We ran PBEsol calculations in the unnamed plane-wave code for 8 crystals of space group Cmc2_1 that contain nitrogen. The table shows the resulting band gap and density.

```
crystal	band gap (eV)	density (g/cm³)
ScAl3N4	3.6	3.4
ScAl2N3	2.9	3.4
GaAl3N4	3.5	4.0
Y2AlN3	1.6	4.7
VZn2N3	1.2	5.5
AlIn2N3	0.9	6.1
Zn2SbN3	0.2	6.4
Ga2InN3	1.0	6.5
```

Compare the density and band gap columns. Mostly, where the density is higher, the band gap is smaller. Take GaAl3N4 and ScAl2N3. The density of GaAl3N4 is higher (4.0 g/cm³ vs. 3.4 g/cm³), but its band gap is larger (3.5 eV vs. 2.9 eV). This goes against the trend. Take the 5 crystals that contain aluminium. On average, their density is 4.3 g/cm³. The other crystals average 6.1 g/cm³.